# Crystals of four elements: maximum zone-centre phonon frequency without LO shift and volume per atom

The table lists maximum zone-centre phonon frequency without LO shift and volume per atom for 12 crystals of four elements. All values were calculated with PBEsol in GPAW 26.7.0.

| crystal | structure | max. phonon at Γ, no LO shift (cm⁻¹) | volume per atom (Å³) |
|---|---|---|---|
| ZrSiN2F2 | Fdd2 | 1035 | 11.86 |
| Ba2TiPbO6 | P4mm | 714 | 14.26 |
| ZrTiCN | P4/mmm | 642 | 10.98 |
| Na2ZnSnO4 | C2/m | 560 | 11.43 |
| Li2Ga2TeSe3 | C2 | 347 | 24.71 |
| ScCdPS | R3m | 340 | 24.88 |
| ZnPbAsP | P3m1 | 285 | 24.65 |
| BaPbPBr | Pmm2 | 262 | 42.75 |
| BaHgAsF | P4/nmm | 238 | 22.76 |
| MgCdTeSe | P4/mmm | 208 | 24.00 |
| MgPbTeSe | R3m | 202 | 26.83 |
| HgPbTeSe | P3m1 | 145 | 35.77 |

At the top of the range in volume per atom stands BaPbPBr with 42.75 Å³. At the bottom stands ZrTiCN with 10.98 Å³. Crystals with a larger volume per atom mostly have a lower maximum zone-centre phonon frequency without LO shift. The trend does not hold for Li2Ga2TeSe3 and BaHgAsF. Although the volume per atom of Li2Ga2TeSe3 is larger (24.71 Å³ versus 22.76 Å³), its maximum zone-centre phonon frequency without LO shift is higher (347 cm⁻¹ versus 238 cm⁻¹).